The table covers 16 crystals that contain ruthenium. For each one it lists the density, elastic constant C11 and transverse speed of sound, as calculated in MACE with MACE-MPA-0.

```
crystal                density (g/cm³)  C11 (GPa)  transverse speed of sound (km/s)
LiRu2W (Heusler)                  11.8        363                             2.841
CoRu (NiAs type)                  10.6        450                             3.469
TiAl2RuW (I4mm)                    8.6        291                             3.235
RuMoSi (half-Heusler)              7.5        296                             3.178
Nb2CuRu (P4/mmm)                   9.2        224                             2.302
La2AlRuO6 (Fm-3m)                  7.0        321                             2.933
ZrRu2W (P4/mmm)                   12.0        323                             2.364
Al5Co2PtRu2 (P4mm)                 8.3        300                             3.467
Ca3Ru2O7 (I4/mmm)                  4.8        205                             3.106
NiCu2Ru (R3m)                      9.6        297                             2.748
CoIrRu2 (P-6m2)                   14.0        598                             3.521
Ta2Al5Ru (P4/mmm)                  8.0        219                             2.722
BaSrRu2O6 (Fm-3m)                  6.7        230                             3.023
NiCuRu2 (P3m1)                    10.5        374                             3.104
LaRu2BiO6 (R3)                     8.4        244                             2.135
Ti3Ta2CuRu4 (P4mm)                10.7        312                             2.512
```

The highest elastic constant C11 in the table belongs to CoIrRu2, at 598 GPa, and the lowest to Ca3Ru2O7, at 205 GPa. A higher density usually goes with a higher elastic constant C11 in this table. This is a tendency, and it has exceptions. A counterexample is Nb2CuRu, which has a higher density than La2AlRuO6 (9.2 g/cm³ against 7.0 g/cm³) and still an elastic constant C11 that is lower (224 GPa against 321 GPa). The 3 crystals that contain cobalt have a mean elastic constant C11 of 449 GPa. For the others the mean is 285 GPa.